Computed shear modulus and minimum optical phonon frequency for a set of crystals of three elements

For 10 crystals of three elements, the shear modulus and minimum optical phonon frequency listed here were obtained from calculations with r2SCAN+D3(BJ), carried out in the unnamed code.

| crystal | shear modulus (GPa) | min. optical phonon at Γ (cm⁻¹) |
|---|---|---|
| H6Se4C13 (P-1) | 5 | 23.64 |
| Lu2Zr2O7 (Fd-3m) | 98 | 26.76 |
| Ba6GaN5 (P6_3/mcm) | 14 | 29.46 |
| Al2AsP (R3m) | 48 | 67.92 |
| Al3AsP2 (P3m1) | 49 | 82.81 |
| YTlO3 (R32) | 44 | 104.87 |
| MoSiSn (P3_212) | 105 | 113.64 |
| TiSiO4 (Cmmm) | 162 | 130.79 |
| GaInN2 (R-3m) | 112 | 131.67 |
| YInO3 (R32) | 64 | 139.59 |

At the upper end of the range in shear modulus stands TiSiO4, with 162 GPa. At the lower end stands H6Se4C13, with 5 GPa. As a rule, the shear modulus and the minimum optical phonon frequency rise together in this table, although individual crystals may depart from this. Compare Lu2Zr2O7 and YTlO3: the shear modulus is higher for Lu2Zr2O7 (98 GPa against 44 GPa), whereas the minimum optical phonon frequency of Lu2Zr2O7 is lower (26.76 cm⁻¹ against 104.87 cm⁻¹). This does not follow the tendency. MoSiSn and YInO3 also run counter to the general trend: with 105 GPa against 64 GPa, MoSiSn has the higher shear modulus, while its minimum optical phonon frequency (113.64 cm⁻¹) is lower than that of YInO3 (139.59 cm⁻¹).